### Crystals of space group Pm: calculated mean nearest-neighbour distance, minimum optical phonon frequency, maximum zone-centre phonon frequency without LO shift and formation energy

The table that follows reports the mean nearest-neighbour distance, minimum optical phonon frequency, maximum zone-centre phonon frequency without LO shift and formation energy of 16 crystals of space group Pm, each calculated with MACE-MPA-0 in MACE.

```
crystal	mean nearest-neighbour distance (Å)	min. optical phonon at Γ (cm⁻¹)	max. phonon at Γ, no LO shift (cm⁻¹)	formation energy (eV/atom)
FeCo4W3P4	2.25	90.7	414.90	-0.4733
NiCu2Sn	2.62	86.6	208.62	-0.0581
SiGe	2.39	78.0	402.17	0.0087
TiNi3Si3Ge	2.37	78.0	350.49	-0.3733
Ni6PdPtSi8	2.31	73.9	388.10	-0.5198
Al10Co3PtRh	2.44	73.7	388.51	-0.5250
Ni6PtIrSi8	2.31	70.4	395.47	-0.5462
Ta2AlCN2	2.09	66.7	536.97	-0.4584
Al4Sb2AsP	2.48	64.3	383.40	-0.3265
Cu3AgPt2	2.63	61.5	213.38	-0.0584
Ni3Pd2Pt3Si4	2.35	50.7	409.76	-0.5915
Ge6SnPb	2.53	38.8	237.60	0.1091
Cs2Y2S3O	2.74	37.1	367.34	-2.0156
Zn3Ag3Sn2	2.78	35.0	146.59	0.0295
ZrNb2Pb3O9	2.12	23.8	669.96	-2.2382
HfSiSn2O8	1.95	-146.9	802.64	-2.4333
```

Among these crystals, Ge6SnPb has the highest formation energy at 0.1091 eV/atom, while HfSiSn2O8 has the lowest at −2.4333 eV/atom. Crystals with a higher maximum zone-centre phonon frequency without LO shift tend to have a lower formation energy. An exception is Ta2AlCN2: its maximum zone-centre phonon frequency without LO shift is higher than that of Cs2Y2S3O (536.97 cm⁻¹ against 367.34 cm⁻¹), yet its formation energy is higher (−0.4584 eV/atom against −2.0156 eV/atom). The mean formation energy is −2.2290 eV/atom among the 3 crystals that contain oxygen and −0.2910 eV/atom among the rest.

As is customary, imaginary phonon frequencies are reported here as negative values, and a structure that shows one is not stable in the form considered.